# A comparison of formation energy and transverse speed of sound in crystals of space group Cmm2

Listed below are the formation energy and transverse speed of sound of 10 crystals of space group Cmm2, as obtained from calculations at the PET-OMat-S level with UPET 0.3.1.

```
crystal,formation energy (eV/atom),transverse speed of sound (km/s)
Rb4MoSe2S2,-0.8516,1.35
Mg3Zn2Hg3Se8,-0.7053,1.81
Ta5W3,-0.0343,1.86
TiTaW2,-0.0066,1.95
Nb3W4Mo,-0.0159,2.49
Ni5Ir3,0.0089,2.72
Mg3Zn2BeCd2S8,-1.0070,2.73
W3Mo5,-0.0029,3.02
Ni3Rh5,0.0401,3.14
Co7Ru,0.0736,3.21
```

A positive relation between formation energy and transverse speed of sound is apparent. Crystals whose formation energy is higher generally have a higher transverse speed of sound, though not in every case. Ta5W3 and Mg3Zn2BeCd2S8 go against this tendency. Ta5W3 has the higher formation energy of the two (−0.0343 eV/atom against −1.0070 eV/atom). Yet its transverse speed of sound is lower: 1.86 km/s against 2.73 km/s. Among the crystals in the table, Co7Ru has the highest transverse speed of sound, at 3.21 km/s, and Rb4MoSe2S2 has the lowest transverse speed of sound, at 1.35 km/s.